**Mean nearest-neighbour distance and surface energy for a set of films with (11-20) faces**

The table below lists 14 films with (11-20) faces with their mean nearest-neighbour distance and surface energy, all calculated with PET-MAD-S 1.6 in UPET 0.3.1.

<table>
<tr><th>crystal</th><th>crystal structure</th><th>film</th><th>mean nearest-neighbour distance (Å)</th><th>surface energy (J/m²)</th></tr>
<tr><td>GaInSb2(11-20)</td><td>R3m</td><td>9.1 Å</td><td>2.690</td><td>0.474</td></tr>
<tr><td>PdBi(11-20)</td><td>NiAs type</td><td>10.7 Å</td><td>2.783</td><td>0.785</td></tr>
<tr><td>Zn5Te4Se(11-20)</td><td>R3m</td><td>8.5 Å</td><td>2.543</td><td>0.338</td></tr>
<tr><td>HfTa(11-20)</td><td>R-3m</td><td>7.6 Å</td><td>2.878</td><td>2.192</td></tr>
<tr><td>InAuTe2(11-20)</td><td>P3m1</td><td>4.5 Å</td><td>2.679</td><td>0.147</td></tr>
<tr><td>Bi(11-20)</td><td>R-3m</td><td>9.2 Å</td><td>3.034</td><td>0.333</td></tr>
<tr><td>ZrTiN2(11-20)</td><td>P-6m2</td><td>6.1 Å</td><td>2.059</td><td>2.545</td></tr>
<tr><td>TiNbCN(11-20)</td><td>R3m</td><td>9.2 Å</td><td>2.081</td><td>3.127</td></tr>
<tr><td>B2PN(11-20)</td><td>R3m</td><td>5.8 Å</td><td>1.573</td><td>-0.032</td></tr>
<tr><td>AlGa2Sb3(11-20)</td><td>P3m1</td><td>4.4 Å</td><td>2.615</td><td>0.510</td></tr>
<tr><td>GaAs(11-20)</td><td>wurtzite</td><td>8.0 Å</td><td>2.427</td><td>0.603</td></tr>
<tr><td>SiC(11-20)</td><td>P3m1</td><td>7.7 Å</td><td>1.721</td><td>2.876</td></tr>
<tr><td>GaInAsN(11-20)</td><td>P3m1</td><td>7.4 Å</td><td>2.140</td><td>-0.140</td></tr>
<tr><td>GaInN2(11-20)</td><td>R-3m</td><td>6.3 Å</td><td>1.999</td><td>1.488</td></tr>
</table>

In this table there is no clear relation between the surface energy and the mean nearest-neighbour distance. The largest mean nearest-neighbour distance in the table belongs to Bi(11-20) (3.034 Å), and the smallest to B2PN(11-20) (1.573 Å).